**Crystals of two elements: density of states near the Fermi level and volume per atom**

The density of states near the Fermi level and volume per atom given here for 12 crystals of two elements are computed values. They come from PBEsol calculations carried out with GPAW. The column for mean atomic mass needs no calculation. The formula of each crystal determines it.

| crystal | DOS within 0.2 eV of the Fermi level (states/eV per atom) | mean atomic mass (u) | volume per atom (Å³) |
|---|---|---|---|
| Cu2O (antifluorite) | 1.41 | 47.70 | 10.9 |
| Fe5Co3 (Im-3m) | 0.48 | 57.00 | 11.1 |
| ZnPt (R-3m) | 0.51 | 130.23 | 14.3 |
| TaZn2 (Cmmm) | 0.29 | 103.90 | 15.0 |
| MgCu (CsCl type) | 0.30 | 43.93 | 15.1 |
| Al3Si2 (Immm) | 0.42 | 27.42 | 15.3 |
| Ag2Sb (R-3m) | 0.29 | 112.50 | 19.9 |
| SbP3 (Pm) | 0.21 | 53.67 | 20.0 |
| CaSi2 (I4_1/amd) | 0.27 | 32.08 | 20.1 |
| Au2Bi (P6_3/mmc) | 0.36 | 200.97 | 21.3 |
| SiSn (rock salt) | 0.52 | 73.40 | 21.7 |
| RbO (rock salt) | 3.38 | 50.73 | 21.8 |

No clear trend links the volume per atom to the density of states near the Fermi level here. The volume per atom of RbO is the largest in this set, at 21.8 Å³. At the other end, Cu2O has a volume per atom of 10.9 Å³.